Using the unnamed code and PBEsol, the mean nearest-neighbour distance, maximum zone-centre phonon frequency without LO shift and electronic permittivity were calculated for 12 crystals that contain boron, as listed in the table below.

```
crystal            mean nearest-neighbour distance (Å)  max. phonon at Γ, no LO shift (cm⁻¹)  electronic relative permittivity
LiAgB2Te4 (I-4)                                 2.3871                                 536.9                               9.8
BSb (zinc blende)                               2.2610                                 594.2                              11.4
AlAg2BS4 (I-4)                                  2.1176                                 614.7                               7.0
Cu2B2SeS3 (C2)                                  2.0286                                 648.9                               9.0
BP (wurtzite)                                   1.9520                                 807.7                               9.3
YAlBN3 (P3m1)                                   1.7874                                1045.4                               6.9
AlGa2BN4 (Cm)                                   1.7420                                 813.8                               5.5
CsBe2BO3F2 (R32)                                1.6231                                1286.0                               2.3
RbBe2BO3F2 (R32)                                1.6071                                1294.4                               2.2
KBe2BO3F2 (R32)                                 1.5960                                1301.8                               2.2
BN (wurtzite)                                   1.5591                                1116.7                               4.6
B3BiO6 (C2)                                     1.4502                                1461.7                               3.5
```

Take BP and AlGa2BN4: their maximum zone-centre phonon frequency without LO shift hardly differs (807.7 cm⁻¹ versus 813.8 cm⁻¹), yet their electronic permittivity is 9.3 and 5.5. A higher maximum zone-centre phonon frequency without LO shift tends to come with a lower electronic permittivity in this table. It does not hold for BP and AlAg2BS4. Here the crystal with the higher maximum zone-centre phonon frequency without LO shift, BP (807.7 cm⁻¹ against 614.7 cm⁻¹), is also the one whose electronic permittivity is higher (9.3 against 7.0). Splitting the table helps here: 4 crystals contain oxygen, with a mean electronic permittivity of 2.5, against 7.9 for the others.